## Crystals that contain silicon: minimum direct gaps

We calculated the minimum direct gaps of 13 crystals that contain silicon with MS2, using GPAW, and collected the results in the table below. Relaxation of the structures was done separately, with r2SCAN. Unlike the other columns, the mean atomic mass needs no calculation. The formula gives it.

```
crystal           mean atomic mass (u)  minimum direct gap (eV)
SiSn (P3m1)                      73.40                    0.552
SiGe3 (P6_3mc)                   61.49                    0.651
SiGe (R-3m)                      50.36                    0.976
LuYSi2O7 (C2)                    39.28                    5.094
SnSiO4 (P321)                    35.13                    2.707
Si7Ge (P3m1)                     33.65                    1.484
ZrSiO4 (Cmmm)                    30.55                    1.754
ZrSi2GeO8 (Imm2)                 29.00                    3.149
SiGeN2O (P2_1)                   28.95                    4.297
YScSi2O7 (C2)                    27.46                    5.358
TiSiC2 (P3m1)                    24.99                    1.227
SiO2 (P3_221)                    20.03                    6.662
SiC5 (P3m1)                      14.69                    3.780
```

The largest minimum direct gap belongs to SiO2 (6.662 eV), the smallest minimum direct gap to SiSn (0.552 eV). As a rule, a larger minimum direct gap comes with a lower mean atomic mass here, with some exceptions. The tendency does not hold for LuYSi2O7 and TiSiC2. With 5.094 eV, LuYSi2O7 has a larger minimum direct gap than TiSiC2 (1.227 eV), while its mean atomic mass, 39.28 u, is higher than that of TiSiC2 (24.99 u). Crystals that contain oxygen (7 of them) average 4.146 eV in minimum direct gap, against 1.445 eV for the remainder.